Young's modulus, elastic constant C44 and elastic constant C11, crystals of space group P3m1

Table lists 10 crystals of space group P3m1 with Young's modulus, elastic constant C44 and elastic constant C11, calculated with MACE-MPA-0 in MACE.

```
crystal     Young's modulus (GPa)  C44 (GPa)  C11 (GPa)
Ge3Sn7Pb2                      28        8.3         49
Cd5HgTe6                       32       10.1         51
GaIn5SbAs5                     55       18.1         85
NiPtRuSi6                      66       23.2        184
MgZnHgO3                       78       20.1        141
AlGa5As5P                      90       28.6        121
GaBAsN                        127       39.8        164
Co3PdPt2                      223       66.3        358
Ti2TaCN2                      241       28.1        496
Hf5NbC3N3                     417      173.6        496
```

Where the Young's modulus is higher, the elastic constant C44 is mostly higher too. Counterexample: Young's modulus of Ti2TaCN2 is higher than that of GaBAsN (241 GPa, 127 GPa), yet the elastic constant C44 of Ti2TaCN2 is lower (28.1 GPa, 39.8 GPa). Range of Young's modulus: from 28 GPa for Ge3Sn7Pb2 to 417 GPa for Hf5NbC3N3. Crystals that contain nitrogen: 3, mean Young's modulus 262 GPa. All others: mean 82 GPa.